**Calculated densities of states near the Fermi level of crystals of two elements**

For 20 crystals of two elements, the densities of states near the Fermi level were computed with WC using Elk 10.4.9, and the results are given in the table. The crystal structures were relaxed beforehand with r2SCAN. As a quantity determined by the formula, the mean atomic mass is not among the calculated results.

| crystal | mean atomic mass (u) | DOS within 0.2 eV of the Fermi level (states/eV per atom) |
|---|---|---|
| V3Ge (Pm-3n) | 56.36 | 1.47 |
| ZrZn2 (cubic Laves) | 73.99 | 1.29 |
| TaRu2 (P6_422) | 127.70 | 1.22 |
| VCr (CsCl type) | 51.47 | 0.95 |
| PdTe (wurtzite) | 117.01 | 0.85 |
| TaAg2 (P6_422) | 132.23 | 0.65 |
| BiSb (P4/mmm) | 165.37 | 0.58 |
| TaPt (P4/mmm) | 188.01 | 0.57 |
| SbO2 (fluorite) | 51.25 | 0.48 |
| CdPd (CsCl type) | 109.41 | 0.41 |
| RhSn (NiAs type) | 110.81 | 0.38 |
| ZnSe (rock salt) | 72.18 | 0.36 |
| Cu2Pt (cubic Laves) | 107.39 | 0.35 |
| Al3Ag (Pmmm) | 47.20 | 0.32 |
| SbO2 (rutile) | 51.25 | 0.32 |
| Cd2Ge (antifluorite) | 99.15 | 0.25 |
| CaGa6 (Pm-3m) | 65.49 | 0.22 |
| MgTe2 (R-3m) | 93.17 | 0.18 |
| PtTe (P4_2/mmc) | 161.34 | 0.15 |
| WSi2 (I4/mmm) | 80.00 | 0.08 |

Values of the density of states near the Fermi level extend from 1.47 states/eV per atom in the case of V3Ge to 0.08 states/eV per atom in the case of WSi2. Within this set, the mean atomic mass does not follow the density of states near the Fermi level in any recognizable way.